For 9 crystals that contain oxygen, the effective electron mass and band gap were computed at the LDA level in VASP and are listed here. Before these calculations, all structures had already been relaxed with PBE. We did not compute the mean atomic mass. It was obtained from the chemical formula.

```
crystal	structure	electron mass (mₑ)	band gap (eV)	mean atomic mass (u)
YAl3O6	C2/m	0.389	4.271	26.6
Sr4Zr3SnO12	P4/m	0.494	3.738	46.7
MgHfO3	Cmce	0.543	3.091	50.2
ZrHfTi2O8	P2	0.719	2.665	41.1
Y2GaInO6	P-6m2	0.363	2.076	45.8
LaNbPb2O6	Pmm2	0.400	1.821	74.2
SnCO4	P2_1	0.475	1.479	32.5
MgSc2PbO6	P-6m2	0.574	0.894	41.7
VAlCd4O8	P2/m	0.503	0.388	46.8
```

Across the table, the band gap gave no clear indication of the effective electron mass. The largest band gap in the table was found for YAl3O6, at 4.271 eV. The smallest band gap was that of VAlCd4O8, at 0.388 eV.

With LDA, calculated band gaps usually come out smaller than measured values.